VASP was used with LAK to calculate density of states near the Fermi level, mean nearest-neighbour distance and formation energy. The calculations cover 15 crystals of space group P-6m2. The table below gives the results.

```
crystal    DOS within 0.2 eV of the Fermi level (states/eV per atom)  mean nearest-neighbour distance (Å)  formation energy (eV/atom)
Ti5C2N3                                                          0.7                                2.178                      -0.973
ZrTiN2                                                           0.3                                2.214                      -1.691
TiNbIr6                                                          0.5                                2.745                      -0.713
SrIr2PbO6                                                        0.5                                2.197                      -1.378
HfTaC2                                                           0.6                                2.271                      -0.700
V3MoN4                                                           0.3                                2.100                      -1.075
HfWN2                                                            0.1                                2.210                      -0.938
Ti3MoN4                                                          0.6                                2.159                      -1.313
Ti4AlSnC2                                                        0.3                                2.341                      -0.715
V2SiAs2S2                                                        0.6                                2.411                      -0.084
Ti4AlGeC2                                                        0.4                                2.305                      -0.780
Ti4AlPbC2                                                        0.3                                2.353                      -0.635
V2SiP2S2                                                         0.4                                2.346                      -0.333
Nb5C2N3                                                          0.4                                2.250                      -0.881
Ti4AlSiC2                                                        0.4                                2.292                      -0.770
```

Crystals with a larger mean nearest-neighbour distance mostly have a higher formation energy as well. ZrTiN2 and Ti5C2N3 are an example of an exception. Although the mean nearest-neighbour distance of ZrTiN2 is larger, at 2.214 Å against 2.178 Å, its formation energy is lower, at -1.691 eV/atom against -0.973 eV/atom. The formation energy ranges from -1.691 eV/atom for ZrTiN2 to -0.084 eV/atom for V2SiAs2S2.